Calculated with AM05 in Quantum ESPRESSO 7.5, the maximum atomic spin moment and degree of spin polarisation near the Fermi level of 15 crystals of three elements are listed here. Relaxation of the structures was done earlier, with PBEsol.

```
crystal          structure  max. spin moment of an atom (μB)  degree of spin polarisation (%)
VFeC                  P3m1                               0.7                             1.54
V3Sb2Se3             P-62m                               1.1                            49.01
FePtB2                Amm2                               1.1                            21.79
MgCrO2              P4/mmm                               1.5                            55.71
Fe4Te3Se             P-6m2                               1.9                            26.74
CoNiPt2                R3m                               2.0                            57.53
ScFeS3    cubic perovskite                               2.1                            67.75
AlFe6Ge2             P-62m                               2.2                            42.20
LaFeO3    cubic perovskite                               2.2                            62.65
YFeO3                 R-3c                               2.3                            65.55
TaCrO4                Cmmm                               2.3                            98.13
MnGaCo2            Heusler                               2.6                            65.78
CrCoTe2              P-3m1                               3.1                            13.85
LaFe3O6               P3m1                               3.6                             9.41
MnCrTe2              P-3m1                               3.6                             4.16
```

Of all entries, TaCrO4 has the highest degree of spin polarisation near the Fermi level (98.13 %) and VFeC the lowest (1.54 %). The table shows no clear tendency connecting degree of spin polarisation near the Fermi level with maximum atomic spin moment. Averaged over the 3 crystals that contain tellurium, the degree of spin polarisation near the Fermi level is 14.92 %, against 49.75 % for the rest.